**Calculated density, formation energy and mean nearest-neighbour distance for crystals of three elements**

Density, formation energy and mean nearest-neighbour distance were calculated for 12 crystals of three elements with PBEsol in VASP 6.6.1 and are collected below. Mean atomic mass is not a calculated result. It follows from the formula.

| crystal | density (g/cm³) | mean atomic mass (u) | formation energy (eV/atom) | mean nearest-neighbour distance (Å) |
|---|---|---|---|---|
| GaB3P4 (P-43m) | 3.476 | 28 | −0.220 | 2.04 |
| Al5As3P2 (Cm) | 3.197 | 42 | −0.486 | 2.41 |
| Ti2Co3Si4 (P-3m1) | 5.208 | 43 | −0.481 | 2.32 |
| MgZn3S4 (Cm) | 3.607 | 44 | −0.952 | 2.33 |
| MgGa6Fe6 (P6/mmm) | 7.435 | 60 | −0.223 | 2.50 |
| ZrMoC (I4_1md) | 7.633 | 66 | −0.347 | 2.08 |
| Ti2CuPd (Pmm2) | 7.637 | 66 | −0.316 | 2.66 |
| Sc4Te2Se (R-3m) | 5.186 | 73 | −1.080 | 2.81 |
| ZrHfSi2 (Pm) | 7.961 | 81 | −0.963 | 2.58 |
| Cu4GeTe5 (R-3m) | 7.763 | 96 | 0.005 | 2.71 |
| Cu5AuSn6 (P-3m1) | 8.943 | 102 | −0.099 | 2.60 |
| MgHgTe10 (C2/m) | 6.557 | 125 | −0.031 | 2.84 |

Of all entries, Cu5AuSn6 has the highest density and Al5As3P2 the lowest (8.943 g/cm³ and 3.197 g/cm³). Where the density is higher, the mean atomic mass is mostly higher too. MgGa6Fe6 vs Sc4Te2Se: the density of MgGa6Fe6 is higher (7.435 g/cm³ vs 5.186 g/cm³), its mean atomic mass lower (60 u vs 73 u). Contrary to the trend. A larger volume per atom (23.5 Å³ for Sc4Te2Se, 13.4 Å³ for MgGa6Fe6) outweighs the heavier atoms of Sc4Te2Se, so Sc4Te2Se is the less dense of the two. The 3 crystals that contain copper average 8.114 g/cm³ in density. The others average 5.584 g/cm³.